**Log entry: band gap and net spin moment per atom of crystals that contain iron**

This entry collects band gap and net spin moment per atom of 16 crystals that contain iron. We calculated everything with HSE06, using the unnamed plane-wave code. Structures come from an earlier relaxation with PBE. The column for mean atomic mass is just taken from the formula, no calculation involved.

\begin{tabular}{lrrrr}
\hline
crystal & structure & band gap (eV) & net moment per atom (μB) & mean atomic mass (u) \\
\hline
Cs3FeF6 & Fm-3m & 5.17 & 0.50 & 57 \\
Fe3RuN & C2 & 0.00 & 1.80 & 57 \\
Zn2Fe6BN & P4/mmm & 0.00 & 1.52 & 49 \\
MnFe7N2 & P4/mmm & 0.00 & 2.37 & 47 \\
Fe8CN & Fm-3m & 0.00 & 2.31 & 47 \\
La2AlFeO6 & R-3 & 3.72 & 0.50 & 46 \\
Zr2FeCuO6 & R3 & 1.48 & 0.50 & 40 \\
FeO & P4\_2/mmc & 0.00 & 1.00 & 36 \\
FeN & rock salt & 0.00 & 2.16 & 35 \\
Fe4O5 & Cmcm & 0.00 & 2.00 & 34 \\
Mn3Fe3O8 & R-3m & 0.00 & 2.00 & 33 \\
FeF2 & rutile & 3.58 & 0.00 & 31 \\
CrFeO3 & R-3 & 2.50 & 0.40 & 31 \\
FeF3 & R-3c & 3.95 & 1.25 & 28 \\
K2MgFeF6 & C2/m & 3.88 & 0.40 & 27 \\
Na3LiFe4O8 & P1 & 4.59 & 0.00 & 27 \\
\hline
\end{tabular}

In most cases the crystal with the larger net spin moment per atom has the smaller band gap. Compare Cs3FeF6 with FeF2: net spin moment per atom is 0.50 μB and 0.00 μB, band gap is 5.17 eV and 3.58 eV. So Cs3FeF6 has the larger net spin moment per atom but the larger band gap. Likewise for FeF3 and CrFeO3: with 1.25 μB against 0.40 μB, FeF3 has the larger net spin moment per atom, yet FeF3 is the one whose band gap is larger (3.95 eV vs. 2.50 eV).